Here are the Poisson's ratio and transverse speed of sound I got for 9 crystals of two elements. All values were calculated in SIESTA 5.4.2 with LDA.

| crystal | structure | Poisson's ratio | transverse speed of sound (km/s) |
|---|---|---|---|
| AuSn | CsCl type | 0.45 | 0.993 |
| CuCl | zinc blende | 0.44 | 1.399 |
| InNi | CsCl type | 0.35 | 2.354 |
| Mg3P | Cu3Au type | 0.35 | 2.845 |
| Ge3As4 | P-43m | 0.27 | 2.429 |
| ZrO2 | P2_1/c | 0.26 | 3.952 |
| CoIr | P4/mmm | 0.26 | 3.366 |
| HfS | WC type | 0.25 | 3.170 |
| SiSn | wurtzite | 0.25 | 2.901 |

There was a general tendency for a higher Poisson's ratio to go with a lower transverse speed of sound. One exception was ZrO2: its Poisson's ratio was higher than that of HfS (0.26 against 0.25), yet its transverse speed of sound was higher (3.952 km/s against 3.170 km/s).